Below are the volumes per atom of 7 crystals of space group R-3c. The values come from PBEsol calculations done in Quantum ESPRESSO, not from measurement. The mean atomic mass is not a result of the calculations. It follows directly from the formula.

| crystal | volume per atom (Å³) | mean atomic mass (u) |
|---|---|---|
| FeCO3 | 9.39 | 23.17 |
| InBO3 | 10.44 | 34.73 |
| Rh2O3 | 10.47 | 50.76 |
| TiHgO3 | 11.34 | 59.29 |
| CrF3 | 11.60 | 27.25 |
| TaAl5 | 15.96 | 52.64 |
| In2S3 | 21.91 | 65.16 |

The volume per atom ranges from 9.39 Å³ for FeCO3 to 21.91 Å³ for In2S3. The mean atomic mass and the volume per atom broadly follow each other in this table: where one is higher, the other is mostly larger. Compare Rh2O3 and CrF3: Rh2O3 has a higher mean atomic mass, 50.76 u against 27.25 u, and still its volume per atom of 10.47 Å³ is smaller than the 11.60 Å³ of CrF3.